Here we report calculated shear modulus, bulk modulus and density for 7 crystals of space group P1. All values come from SevenNet-l3i5 calculations run in SevenNet.

```
crystal      shear modulus (GPa)  bulk modulus (GPa)  density (g/cm³)
Ge2BiSbTe5                  11.7                22.6              6.2
TiGe2S2O4                   16.7                25.1              3.2
SiGeSnO6                    19.9                30.0              3.8
Al3GaTeSeS2                 14.7                32.4              3.3
Al3GaPb2O8                  34.0                62.4              5.5
GaInP2N4O2                  51.1               105.9              4.3
LuYSiGeO7                   54.0               133.4              5.3
```

Looking at the bulk modulus, the largest value belongs to LuYSiGeO7 (133.4 GPa) and the smallest to Ge2BiSbTe5 (22.6 GPa). Crystals with a higher bulk modulus tend to have a higher shear modulus as well, though not necessarily without exceptions. One exception is given by Al3GaTeSeS2 and TiGe2S2O4: the bulk modulus is higher for Al3GaTeSeS2 (32.4 GPa) than for TiGe2S2O4 (25.1 GPa), while the shear modulus is lower for Al3GaTeSeS2 (14.7 GPa) than for TiGe2S2O4 (16.7 GPa).